# Computed Debye temperature, Young's modulus and longitudinal speed of sound for crystals of four elements

Listed below are Debye temperature, Young's modulus and longitudinal speed of sound of 12 crystals of four elements. Every value was calculated with PBEsol using VASP 6.6.1.

```
crystal      structure  elastic Debye temperature (K)  Young's modulus (GPa)  longitudinal speed of sound (km/s)
ZrNbCN          P4/mmm                         728.39                  463.6                               8.405
Li2TaNbO6          R-3                         610.06                  243.9                               6.833
Ca6SiGeO2        Fm-3m                         503.83                  125.9                               6.682
Ti4Ni4SiGe3      P-43m                         516.46                  234.6                               6.669
LuTa2AlO8         Immm                         491.69                  240.6                               6.232
CaZn2CdO4         Amm2                         265.00                   51.2                               5.123
Ti4PdPt3Ge4      P-43m                         331.37                  165.0                               5.102
Li2ZnSnS4        I-42m                         289.70                   49.1                               4.632
Ga2AgAsSe2       I-4m2                         238.99                   63.0                               4.106
Mg2AlCuTe4       I-42m                         203.86                   43.3                               3.856
Ga2Ag2TeSe3       Fmm2                         197.00                   47.6                               3.688
Rb2KTaO8         I-42m                         229.21                   35.5                               3.349
```

ZrNbCN shows the highest longitudinal speed of sound here (8.405 km/s), Rb2KTaO8 the lowest (3.349 km/s). Crystals with a higher longitudinal speed of sound mostly have a higher Debye temperature as well, though not without exceptions. Ca6SiGeO2 runs against this: its longitudinal speed of sound is higher than that of Ti4Ni4SiGe3 (6.682 km/s against 6.669 km/s), yet its Debye temperature, 503.83 K, is lower than the 516.46 K of Ti4Ni4SiGe3.